## Films with (001) faces compared by surface energy and mean nearest-neighbour distance

The table lists the surface energy and mean nearest-neighbour distance of 7 films with (001) faces, calculated with PET-OMat-S in UPET 0.3.1.

```
crystal      crystal structure    film  surface energy (J/m²)  mean nearest-neighbour distance (Å)
SrS(001)             rock salt  17.9 Å                  0.380                               3.0054
PtBi2(001)                Pa-3   6.8 Å                  0.458                               2.7395
CuAg(001)               P4/nmm  14.3 Å                  0.874                               2.6094
CoNiPt(001)               P2/m  19.2 Å                  1.421                               2.5389
Nb4O5(001)            P4_2/nmc   9.6 Å                  1.660                               2.0735
Co(001)                    fcc  13.9 Å                  2.604                               2.4682
Ta2VC3(001)               Immm  13.8 Å                  2.942                               2.1521
```

The surface energy ranges from 0.380 J/m² for SrS(001) to 2.942 J/m² for Ta2VC3(001). In most pairs of crystals, the one with the higher surface energy has the smaller mean nearest-neighbour distance. Compare Co(001) with Nb4O5(001): Co(001) has the higher surface energy (2.604 J/m² versus 1.660 J/m²) but the larger mean nearest-neighbour distance (2.4682 Å versus 2.0735 Å).